Computed density and volume per atom of crystals of two elements

The density and volume per atom in the following table are calculated values. They were obtained with PBE in the unnamed plane-wave code for 12 crystals of two elements.

```
crystal           density (g/cm³)  volume per atom (Å³)
TiB2 (P6/mmm)                 4.5                   8.6
Cr3C2 (Pnma)                  6.8                   8.8
ReB2 (P6_3/mmc)              12.5                   9.2
FeSi (P2_13)                  6.3                  11.0
TaC (WC type)                13.8                  11.6
PtSi (P2_13)                 12.2                  15.2
TiF3 (ReO3 type)              2.8                  15.4
WMo (Imma)                   14.6                  16.0
CuAu4 (R-3m)                 16.7                  16.9
V2O5 (R-3m)                   2.4                  17.9
SnS2 (Pbcn)                   4.4                  23.2
Na2Pb7 (P-3m1)                7.9                  34.8
```

The density and the volume per atom vary here without any evident relation to each other. The density follows from two numbers: the mean atomic mass in u and the volume per atom in Å³. Their ratio, times 1.6605, is the density in g/cm³. With 16.7 g/cm³, the density of CuAu4 is the highest in this table. The density of V2O5, 2.4 g/cm³, is the lowest.